**Computed surface energy and minimum direct gap in films that contain carbon**

Calculations with PBE in VASP 6.6.1 give the surface energy and minimum direct gap of the 13 films that contain carbon listed here.

```
crystal          crystal structure    film  surface energy (J/m²)  minimum direct gap (eV)
CO2(100)                  P4_12_12   8.2 Å                 −0.674                      5.1
Li2CO3(001)                   C2/c   5.8 Å                  0.170                      5.1
BaMgC2O6(11-20)               R-3m   5.1 Å                  0.688                      3.9
NaC(110)                  I4_1/acd   7.2 Å                  0.440                      3.4
KYC4(010)                     C2/m   3.9 Å                  0.420                      3.1
SrCO3(110)                    Pnma   8.4 Å                  0.588                      3.1
Si2GeC(100)                 Pmn2_1   3.4 Å                  0.799                      1.1
Si6GeC(11-20)                 P3m1   3.7 Å                  0.619                      0.8
GeSn4C3(11-20)                P3m1   3.8 Å                  0.657                      0.6
Si3GeC4(010)                    Cm   7.1 Å                  0.949                      0.4
GeSn2C(11-20)                  R3m   7.9 Å                  0.507                      0.4
TiSiC2(10-10)               P6_3mc  13.8 Å                  1.700                      0.3
Si3GeC2(100)                    C2  10.2 Å                  0.858                      0.2
```

As a rule, a larger minimum direct gap goes with a lower surface energy, though the pattern is not strict. BaMgC2O6(11-20) and GeSn2C(11-20) go against this tendency. The minimum direct gap of BaMgC2O6(11-20) is larger (3.9 eV against 0.4 eV), while its surface energy is higher: 0.688 J/m² against 0.507 J/m². Of the crystals listed, 5 contain silicon. Their mean surface energy is 0.985 J/m², while that of the others is 0.349 J/m².